# Crystals of the CsCl type: density and Grüneisen parameter

Each row of the table is one of 16 crystals of the CsCl type. The columns give the density and Grüneisen parameter. These are results of PET-OMAD-S calculations in UPET.

```
crystal  density (g/cm³)  Grüneisen parameter at 300 K
CrMo               9.246                         1.645
BeCu               6.364                         1.677
AlRu               8.083                         1.810
AlIr              13.630                         2.066
ReW               20.263                         2.489
TiBe               3.846                         1.005
LuPd              11.938                         2.283
YRh                8.250                         1.699
BaSr               3.376                        −0.379
MgAg               6.217                         2.090
ScAl               3.194                         1.508
TiRe              13.262                         1.649
MnSi               6.504                         1.993
GaIr              15.804                         2.418
TlHg              12.678                         2.579
LuMg               6.730                         1.286
```

TlHg has the largest Grüneisen parameter, with 2.579. BaSr has the smallest, with -0.379. Crystals with a larger Grüneisen parameter mostly have a higher density as well. An exception is MgAg. Its Grüneisen parameter of 2.090 is larger than the 1.645 of CrMo. Its density of 6.217 g/cm³ is lower than the 9.246 g/cm³ of CrMo. A similar Grüneisen parameter does not mean a similar density. BeCu and TiRe show this. Their Grüneisen parameters are 1.677 and 1.649, their densities 6.364 g/cm³ and 13.262 g/cm³.